**Calculated band gaps of crystals that contain indium**

The table lists band gaps for 15 crystals that contain indium, calculated with rSCAN in VASP. Relaxation of the structures had been done separately with LDA. The mean atomic mass follows directly from the composition and is not a calculation result.

| crystal | structure | mean atomic mass (u) | band gap (eV) |
|---|---|---|---|
| AlGaIn2O6 | Cm | 42.2 | 2.475 |
| InAsO4 | Cmcm | 42.3 | 2.498 |
| GaInBi2 | R3m | 150.6 | 0.000 |
| In4Sb2AsP | Aem2 | 101.1 | 0.325 |
| In4Sb2AsP | I-4 | 101.1 | 0.395 |
| VInO4 | Cmcm | 38.3 | 3.662 |
| In2Cu2Se3S | C2 | 78.2 | 0.237 |
| InCuSe | Cmme | 85.8 | 0.000 |
| Al3In2As5 | R3m | 68.5 | 1.208 |
| GaInAs2 | R3m | 83.6 | 0.255 |
| InCuO | Cmme | 64.8 | 0.000 |
| InHO2 | Pmn2_1 | 37.0 | 2.841 |
| ScInN2 | P4/mmm | 46.9 | 1.097 |
| InNiPt2 | C2/m | 140.9 | 0.000 |
| InBiO4 | Cmcm | 64.6 | 0.408 |

Mean band gap: 1.981 eV for the 6 crystals that contain oxygen, 0.391 eV for the remaining ones. Crystals with a higher mean atomic mass tend to have a smaller band gap. The tendency does not hold for In4Sb2AsP (I-4) compared with InCuO. With mean atomic mass values of 101.1 u and 64.8 u, their band gaps are 0.395 eV and 0.000 eV, so the band gap of In4Sb2AsP (I-4) is larger.